# Comparing mean nearest-neighbour distance, c-axis lattice thermal conductivity at 300 K and formation energy in crystals that contain bismuth

Using UPET with PET-OMat-S, the mean nearest-neighbour distance, c-axis lattice thermal conductivity at 300 K and formation energy were calculated for 12 crystals that contain bismuth. The table below shows what came out.

| crystal | mean nearest-neighbour distance (Å) | c-axis lattice thermal conductivity at 300 K (W/(m K)) | formation energy (eV/atom) |
|---|---|---|---|
| B3BiAs2 (P3m1) | 2.1189 | 39.45 | 0.3971 |
| B2BiAs (P-4m2) | 2.1959 | 72.72 | 0.5277 |
| In3BiP2 (I-4m2) | 2.6638 | 2.55 | −0.0891 |
| AlGaBi2 (R3m) | 2.7979 | 10.98 | 0.0755 |
| AlGaBi2 (I-42d) | 2.7990 | 11.78 | 0.0771 |
| GaIn2Bi3 (I-4m2) | 2.8951 | 3.51 | 0.0429 |
| RbBiS2 (R-3m) | 2.9941 | 1.03 | −0.7745 |
| NaLi2LaBi2 (P-3m1) | 3.0024 | 1.60 | −0.6863 |
| SrMg2Bi2 (P-3m1) | 3.0745 | 3.41 | −0.5571 |
| BaCaLi2Bi2 (P-3m1) | 3.0906 | 1.76 | −0.8142 |
| RbBiSe2 (R-3m) | 3.1166 | 0.89 | −0.7749 |
| NaBiTe2 (R-3m) | 3.2016 | 0.58 | −0.5408 |

The crystal with the highest c-axis lattice thermal conductivity at 300 K is B2BiAs (72.72 W/(m K)), and the one with the lowest c-axis lattice thermal conductivity at 300 K is NaBiTe2 (0.58 W/(m K)). Comparing any two crystals in the table, the one with the higher formation energy will usually have the higher c-axis lattice thermal conductivity at 300 K too. This is a general pattern rather than a rule without exceptions. One exception is given by NaBiTe2 and BaCaLi2Bi2, with values of formation energy of −0.5408 eV/atom and −0.8142 eV/atom and values of c-axis lattice thermal conductivity at 300 K of 0.58 W/(m K) and 1.76 W/(m K). Here the crystal with the higher formation energy, NaBiTe2, has the lower c-axis lattice thermal conductivity at 300 K.